Using MACE 0.3.16 with MACE-MPA-0, we computed the mean nearest-neighbour distance, formation energy and density of 19 crystals that contain aluminium, and the table reports the results.

```
crystal,mean nearest-neighbour distance (Å),formation energy (eV/atom),density (g/cm³)
Sc2AlBN4 (Pm),1.791,-1.300,3.614
La2Al8Mo (P4/mmm),2.871,-0.220,4.250
Al4CoCu2Ir (Cmm2),2.522,-0.525,7.762
AlGaIn2P4 (P3m1),2.453,-0.344,3.939
AlBiAsP (P3m1),2.541,-0.119,5.269
Al3InSb4 (P-43m),2.715,-0.149,4.525
Al3GaO6 (Cm),1.813,-2.859,4.085
SrAl2Cu2O6 (I4/mcm),1.837,-1.931,3.892
Hf2Al3C2N3 (Imm2),2.129,-0.904,8.013
AlGaIn2N4 (P3m1),1.997,-0.396,5.867
Sc2AlAs3 (P-6m2),2.714,-0.836,4.659
AlGaAg2Te4 (I-4),2.703,-0.357,5.383
TaAl2N3O (Immm),1.873,-0.699,5.629
Al2AsP (F-43m),2.408,-0.550,3.025
Al2Co (I4_1/amd),2.459,-0.356,4.465
Sr2AlSbO6 (Fm-3m),2.111,-2.672,5.733
Al3GaSe6 (R3),2.529,-0.671,4.883
Al3Ga2AsP4 (R3m),2.385,-0.528,3.276
Nb3AlCo8 (C2/m),2.482,-0.196,8.642
```

The highest formation energy in the table belongs to AlBiAsP (-0.119 eV/atom), and the lowest to Al3GaO6 (-2.859 eV/atom). Crystals with a higher formation energy tend to have a larger mean nearest-neighbour distance as well, although the trend is not strict. Compared with Sc2AlAs3, AlGaIn2P4 has a higher formation energy (-0.344 eV/atom versus -0.836 eV/atom) but a mean nearest-neighbour distance that is smaller (2.453 Å versus 2.714 Å), contrary to the general tendency. A mean formation energy of -2.040 eV/atom is found for the 4 crystals that contain oxygen, compared with -0.497 eV/atom for the rest.